Results for films that contain selenium: electron affinity and band gap

We calculated the electron affinity and band gap of 13 films that contain selenium with PBEsol in Quantum ESPRESSO and give the results in the table.

```
crystal,crystal structure,film,electron affinity (eV),band gap (eV)
In2SeS(100),Pmn2_1,6.1 Å,4.75,0.68
Cd4HgSe4S(11-20),R3m,8.6 Å,4.49,1.15
Hg5Te4Se(010),Cm,9.1 Å,4.38,0.60
Cd2SeS(11-20),R3m,8.4 Å,4.36,1.48
Sb4Te5Se(010),Cm,8.5 Å,4.12,0.75
Cd2SnTeSe2(11-20),P-3m1,4.2 Å,4.04,1.30
InAgSe2(11-20),P3m1,4.3 Å,3.94,1.74
Zn3Cd2Se2S3(11-20),R3m,6.0 Å,3.89,2.08
Pb2TeSe(11-20),R-3m,8.9 Å,3.86,0.91
Tl3AsSe3(11-20),R3m,9.7 Å,3.62,1.04
Be4CdSe5(100),I-4m2,3.7 Å,3.04,2.14
BeSe(110),zinc blende,3.6 Å,2.99,3.34
CaSe(001),rock salt,5.9 Å,2.61,2.32
```

The electron affinity ranges from 2.61 eV for CaSe(001) up to 4.75 eV for In2SeS(100). As a tendency, the crystals with the larger electron affinities are those with the smaller band gaps, with some exceptions. One case against the tendency: Cd2SeS(11-20) has an electron affinity of 4.36 eV and Pb2TeSe(11-20) one of 3.86 eV, but the band gap of Cd2SeS(11-20) (1.48 eV) is larger than that of Pb2TeSe(11-20) (0.91 eV). Cd4HgSe4S(11-20) and Sb4Te5Se(010) also go against the trend. Cd4HgSe4S(11-20) has the larger electron affinity (4.49 eV against 4.12 eV), yet its band gap is larger (1.15 eV against 0.75 eV). A similar electron affinity does not mean a similar band gap: Zn3Cd2Se2S3(11-20) and Pb2TeSe(11-20) have electron affinities of 3.89 eV and 3.86 eV but band gaps of 2.08 eV and 0.91 eV.